**Band gap, density, volume per atom and effective electron mass for a set of crystals of three elements**

This entry collects 7 crystals of three elements. For each one, the band gap, density, volume per atom and effective electron mass were calculated with r2SCAN+rVV10, and the runs were done in VASP.

```json
[
  {"crystal": "W3Te4Se2", "structure": "P3m1", "band gap (eV)": 0.4, "density (g/cm³)": 9.09, "volume per atom (Å³)": 24.8, "electron mass (mₑ)": 0.4},
  {"crystal": "HfPI", "structure": "P3m1", "band gap (eV)": 2.0, "density (g/cm³)": 6.80, "volume per atom (Å³)": 27.4, "electron mass (mₑ)": 0.7},
  {"crystal": "MgPbSe2", "structure": "Cm", "band gap (eV)": 0.9, "density (g/cm³)": 6.00, "volume per atom (Å³)": 26.9, "electron mass (mₑ)": 0.2},
  {"crystal": "Cd5Te3Se2", "structure": "I-4m2", "band gap (eV)": 1.0, "density (g/cm³)": 5.69, "volume per atom (Å³)": 32.2, "electron mass (mₑ)": 0.1},
  {"crystal": "SrMgS2", "structure": "P4/mmm", "band gap (eV)": 2.3, "density (g/cm³)": 3.17, "volume per atom (Å³)": 23.1, "electron mass (mₑ)": 0.2},
  {"crystal": "AlPS4", "structure": "I-4", "band gap (eV)": 2.6, "density (g/cm³)": 2.34, "volume per atom (Å³)": 22.0, "electron mass (mₑ)": 0.8},
  {"crystal": "Mg3BeC8", "structure": "Immm", "band gap (eV)": 2.6, "density (g/cm³)": 2.09, "volume per atom (Å³)": 11.8, "electron mass (mₑ)": 0.4}
]
```

- As a rough rule in this set, the larger the volume per atom, the higher the density, with some pairs breaking the pattern.
- A case that breaks the pattern is Cd5Te3Se2. Its volume per atom of 32.2 Å³ is larger than the 24.8 Å³ of W3Te4Se2, and yet its density, at 5.69 g/cm³, is lower than the 9.09 g/cm³ of W3Te4Se2.
- To get the density, divide the mean atomic mass (in u) by the volume per atom (in Å³) and multiply by 1.6605. The result is in g/cm³.
- For the 3 entries that contain selenium, the volume per atom averages 28.0 Å³. For all other entries the average is 21.1 Å³.